For 19 crystals of three elements, we calculated the volume per atom and density with RPBE+D3, using GPAW. The results are collected in the table that follows. Only the mean atomic mass does not come from the calculations, since it is determined by the formula.

\begin{tabular}{lrrrr}
\hline
crystal & structure & volume per atom (Å³) & mean atomic mass (u) & density (g/cm³) \\
\hline
Li3PS4 & I-42m & 19.2 & 22.5 & 1.95 \\
Mg2PCl & P3m1 & 21.6 & 28.8 & 2.21 \\
B4PN3 & P-6m2 & 10.9 & 14.5 & 2.21 \\
NaClO4 & Cmcm & 14.3 & 20.4 & 2.36 \\
AlGa2P3 & Imm2 & 20.9 & 43.2 & 3.43 \\
AlInSe3 & Cc & 27.4 & 75.7 & 4.59 \\
Ga3As2P & Imm2 & 22.7 & 65.0 & 4.75 \\
Ga4As3P & P-43m & 23.0 & 66.8 & 4.83 \\
SnPbP2 & P3m1 & 31.9 & 97.0 & 5.05 \\
Ga4SbAs3 & P-43m & 25.1 & 78.2 & 5.18 \\
Li2LaSn & Heusler & 21.7 & 67.9 & 5.20 \\
Ga4As3N & P-43m & 20.2 & 64.7 & 5.31 \\
GaInTe2 & P6\_3mc & 34.0 & 109.9 & 5.37 \\
GaInSb2 & P3m1 & 32.6 & 107.0 & 5.45 \\
Sb2Te2S & R3m & 29.9 & 106.2 & 5.90 \\
AlInO3 & R3c & 10.6 & 38.0 & 5.97 \\
LiBiSe3 & R-3c & 25.1 & 90.6 & 5.99 \\
GaInO3 & R32 & 11.7 & 46.5 & 6.61 \\
LiBiO3 & R-3c & 12.4 & 52.8 & 7.07 \\
\hline
\end{tabular}

As a rule of thumb, the mean atomic mass follows the volume per atom here. A crystal whose volume per atom is larger mostly has a mean atomic mass that is higher. Compare Mg2PCl and LiBiO3: the volume per atom is larger for Mg2PCl (21.6 Å³, against 12.4 Å³), while the mean atomic mass is lower (28.8 u, against 52.8 u).

Of the crystals in the table, 4 contain oxygen. Their mean volume per atom is 12.2 Å³, against 24.4 Å³ for the others. The largest volume per atom belongs to GaInTe2 (34.0 Å³), while AlInO3 has the smallest (10.6 Å³). Mg2PCl and Li2LaSn are a near match in volume per atom (21.6 Å³ and 21.7 Å³) but not in mean atomic mass, which is 28.8 u for Mg2PCl and 67.9 u for Li2LaSn.